### Mean nearest-neighbour distance and surface energy of films with (100) faces that contain oxygen

We calculated the mean nearest-neighbour distance and surface energy of 17 films with (100) faces that contain oxygen with MACE-MPA-0, using MACE. The results are listed below.

```
crystal          crystal structure    film  mean nearest-neighbour distance (Å)  surface energy (J/m²)
GeSnO4(100)                  I-4m2   3.9 Å                                1.881                  0.615
TiSiO4(100)                   Cmmm   6.2 Å                                1.761                  0.384
NaAuO2(100)                   C2/m   8.9 Å                                2.138                  0.265
YCrO3(100)                    Pnma   5.6 Å                                1.992                  1.395
MgCu2O3(100)                  Pmmn   8.0 Å                                1.906                  0.790
GeO2(100)                     Pbcn   6.5 Å                                1.846                  1.432
NaAgO2(100)                   C2/m  11.2 Å                                2.137                  0.253
GdScO3(100)                   Pnma   5.8 Å                                2.061                  1.207
NbCrO4(100)                  I-4m2   7.7 Å                                1.936                  0.750
TeO2(100)               P2_12_12_1  10.7 Å                                1.901                  0.486
CaRuO3(100)                   Pnma  11.1 Å                                2.045                  1.165
MgZn5O6(100)                    C2   9.7 Å                                1.955                  0.941
LiGaO2(100)                 Pna2_1   5.4 Å                                1.829                  0.966
NbO2(100)                     C2/m  12.2 Å                                1.941                  1.031
TiGeO4(100)                P-42_1m   6.8 Å                                1.870                  0.793
AlInO3(100)                   C2/m  12.6 Å                                1.862                  0.407
AlIn2Cu3O6(100)               C2/m   7.0 Å                                1.877                  1.592
```

Sorting the rows by mean nearest-neighbour distance leaves the surface energy without any recognisable pattern. Similar mean nearest-neighbour distances do not guarantee similar surface energies: AlInO3(100) has 1.862 Å and 0.407 J/m², AlIn2Cu3O6(100) has 1.877 Å and 1.592 J/m².